For 12 crystals of space group Cm that contain germanium, Poisson's ratio and bulk modulus were calculated with PBEsol using the unnamed code. The results are tabulated below.

```
crystal       Poisson's ratio  bulk modulus (GPa)
Li2GeSe3                0.366               22.66
ZrHfGe2O8               0.354              181.38
In2SiGeO7               0.327              129.99
GeSn2Te3Se              0.317               35.23
Al3GaGeSb2Te            0.268               52.77
Si4GeSn2C5              0.248              153.13
Si7Ge4Sn                0.235               78.72
Si9GeSn2                0.234               78.67
Ge2SnTe2Se              0.234               41.95
Sc2Ge2Te4Se             0.230               44.05
Si9Ge2Sn                0.229               83.14
Zr4Si3Ge5               0.214              125.38
```

There is no evident relation between the bulk modulus and the Poisson's ratio among the crystals listed.